Calculated electron affinity, ionisation energy and band gap of films that contain aluminium

Below are the electron affinity, ionisation energy and band gap of 12 films that contain aluminium, each obtained from an HSEsol calculation in VASP. The structures used here were first relaxed with PBE.

| crystal | crystal structure | film | electron affinity (eV) | ionisation energy (eV) | band gap (eV) |
|---|---|---|---|---|---|
| Al2O3(10-11) | R-3c | 7.9 Å | 3.37 | 8.66 | 5.3 |
| MgAlGaO4(11-20) | R3m | 4.8 Å | 3.39 | 7.69 | 4.3 |
| AlN(10-10) | wurtzite | 8.1 Å | 2.84 | 6.52 | 3.7 |
| Al2InP3(11-20) | P3m1 | 4.0 Å | 3.50 | 6.35 | 2.9 |
| AlP(110) | zinc blende | 5.8 Å | 5.04 | 6.10 | 1.1 |
| Al2AsP(11-20) | R3m | 7.9 Å | 4.12 | 6.04 | 1.9 |
| Al5As4P(11-20) | R3m | 8.0 Å | 4.10 | 5.93 | 1.8 |
| Al2InP2N(11-20) | P3m1 | 5.6 Å | 4.32 | 5.72 | 1.4 |
| Al2InAs3(010) | Imm2 | 6.2 Å | 4.90 | 5.65 | 0.7 |
| Sc2AlInN4(11-20) | P3m1 | 6.9 Å | 2.64 | 5.19 | 2.6 |
| AlGa2Sb3(100) | Imm2 | 6.6 Å | 4.47 | 5.15 | 0.7 |
| ScAlN2(110) | P4/mmm | 8.7 Å | 1.89 | 4.38 | 2.5 |

Al2O3(10-11) has the highest ionisation energy in the table (8.66 eV), and ScAlN2(110) has the lowest ionisation energy (4.38 eV). Where the ionisation energy is higher, the band gap is usually larger too. AlP(110) runs against this: its ionisation energy is higher than that of Sc2AlInN4(11-20) (6.10 eV against 5.19 eV), yet its band gap is smaller (1.1 eV against 2.6 eV).